**Crystals of two elements, transverse speed of sound, melting point and longitudinal speed of sound**

I ran PBEsol calculations in VASP for 11 crystals of two elements, and the table collects their transverse speed of sound, melting point and longitudinal speed of sound. Melting points come from a machine-learned potential, with a correction to PBEsol.

\begin{tabular}{lrrr}
\hline
crystal & transverse speed of sound (km/s) & melting point (K) & longitudinal speed of sound (km/s) \\
\hline
SrSe (rock salt) & 2.51 & 2337.0 & 4.268 \\
YSb (rock salt) & 2.45 & 2200.6 & 4.325 \\
SrTe (rock salt) & 2.10 & 2146.9 & 3.619 \\
BaSe (rock salt) & 2.11 & 2073.2 & 3.720 \\
ScAl2 (cubic Laves) & 4.89 & 1634.1 & 7.875 \\
PbS (rock salt) & 2.04 & 1326.6 & 3.640 \\
PbSe (rock salt) & 1.90 & 1273.8 & 3.358 \\
SrGa2 (P6/mmm) & 2.61 & 1200.6 & 4.292 \\
PbTe (rock salt) & 1.81 & 1150.7 & 3.124 \\
CaPd (CsCl type) & 1.90 & 1012.3 & 3.953 \\
Rb2Se (antifluorite) & 1.46 & 924.1 & 2.744 \\
\hline
\end{tabular}

Of all entries, SrSe has the highest melting point, at 2337.0 K, and Rb2Se has the lowest, at 924.1 K. On the whole, transverse speed of sound rises with melting point in this table, with some exceptions.

One case against the trend: for SrTe the melting point is 2146.9 K and the transverse speed of sound is 2.10 km/s, for SrGa2 the melting point is 1200.6 K and the transverse speed of sound is 2.61 km/s. The higher melting point here comes with the lower transverse speed of sound. I find a steady drop in melting point along PbS 1326.6 K, PbSe 1273.8 K, PbTe 1150.7 K, as one element moves down its group.